Below are the calculated layer spacing and mean nearest-neighbour distance of 15 sheets that contain sulfur. The calculations used PET-MAD-S 1.6+D3(BJ) as implemented in UPET 0.3.1.

<table>
<tr><th>crystal</th><th>form</th><th>layer spacing (Å)</th><th>mean nearest-neighbour distance (Å)</th></tr>
<tr><td>Sb4Se3S3</td><td>3 layers</td><td>9.57</td><td>2.73</td></tr>
<tr><td>P2S3</td><td>2 layers</td><td>4.86</td><td>2.12</td></tr>
<tr><td>Hf2Se3S3</td><td>3 layers</td><td>9.10</td><td>2.43</td></tr>
<tr><td>InS</td><td>4 layers</td><td>8.12</td><td>2.52</td></tr>
<tr><td>MoSeS</td><td>3 layers</td><td>6.34</td><td>2.45</td></tr>
<tr><td>Bi2S3</td><td>turned 180°, S over Bi</td><td>9.32</td><td>2.77</td></tr>
<tr><td>Sb2TeSeS</td><td>2 layers</td><td>9.71</td><td>2.85</td></tr>
<tr><td>ZrS2</td><td>5 layers</td><td>5.79</td><td>2.57</td></tr>
<tr><td>As2Te2S</td><td>parallel, Te over S</td><td>9.78</td><td>2.76</td></tr>
<tr><td>Ta2NiS5</td><td>2 layers</td><td>6.09</td><td>2.34</td></tr>
<tr><td>GaInSeS</td><td>3 layers</td><td>8.07</td><td>2.50</td></tr>
<tr><td>ZrSeS</td><td>turned 180°, S over Se</td><td>6.54</td><td>2.61</td></tr>
<tr><td>MoS2</td><td>3 layers</td><td>6.15</td><td>2.40</td></tr>
<tr><td>HfS2</td><td>4 layers</td><td>5.86</td><td>2.54</td></tr>
<tr><td>SiSeS</td><td>5 layers</td><td>5.93</td><td>2.37</td></tr>
</table>

In most pairs of crystals, the one with the larger mean nearest-neighbour distance also has the larger layer spacing. The tendency does not hold for ZrS2 and Hf2Se3S3. Although the mean nearest-neighbour distance of ZrS2 is larger (2.57 Å compared with 2.43 Å), its layer spacing of 5.79 Å is smaller than the 9.10 Å of Hf2Se3S3. Although the mean nearest-neighbour distance of InS (2.52 Å) is close to that of HfS2 (2.54 Å), the two differ noticeably in layer spacing, with 8.12 Å against 5.86 Å. Among these crystals, Sb2TeSeS has the largest mean nearest-neighbour distance, 2.85 Å, and P2S3 has the smallest, 2.12 Å.